The table lists mean nearest-neighbour distance, ionisation energy and minimum direct gap for 6 films that contain zinc, calculated with vdW-DF-cx in SIESTA.

```json
[
  {"crystal": "ZnO(001)", "crystal structure": "rock salt", "film": "6.4 Å", "mean nearest-neighbour distance (Å)": 2.120, "ionisation energy (eV)": 4.87, "minimum direct gap (eV)": 2.4},
  {"crystal": "Sr2ZnCu2S2O2(100)", "crystal structure": "I4/mmm", "film": "7.9 Å", "mean nearest-neighbour distance (Å)": 2.250, "ionisation energy (eV)": 3.96, "minimum direct gap (eV)": 1.1},
  {"crystal": "CaZnF4(010)", "crystal structure": "Cmmm", "film": "3.5 Å", "mean nearest-neighbour distance (Å)": 2.119, "ionisation energy (eV)": 6.44, "minimum direct gap (eV)": 3.8},
  {"crystal": "ZnWO4(010)", "crystal structure": "P2/c", "film": "11.6 Å", "mean nearest-neighbour distance (Å)": 1.873, "ionisation energy (eV)": 7.24, "minimum direct gap (eV)": 3.0},
  {"crystal": "ZnSnP2(110)", "crystal structure": "I-42d", "film": "6.0 Å", "mean nearest-neighbour distance (Å)": 2.422, "ionisation energy (eV)": 5.07, "minimum direct gap (eV)": 0.6},
  {"crystal": "InGaZnO4(11-20)", "crystal structure": "R3m", "film": "8.2 Å", "mean nearest-neighbour distance (Å)": 1.965, "ionisation energy (eV)": 6.11, "minimum direct gap (eV)": 1.5}
]
```

ZnWO4(010) has the highest ionisation energy in the table, 7.24 eV. The lowest ionisation energy, 3.96 eV, belongs to Sr2ZnCu2S2O2(100). A higher ionisation energy generally goes with a smaller mean nearest-neighbour distance in this set. CaZnF4(010) departs from this. Its ionisation energy is higher than that of InGaZnO4(11-20) (6.44 eV against 6.11 eV), yet its mean nearest-neighbour distance is larger (2.119 Å against 1.965 Å).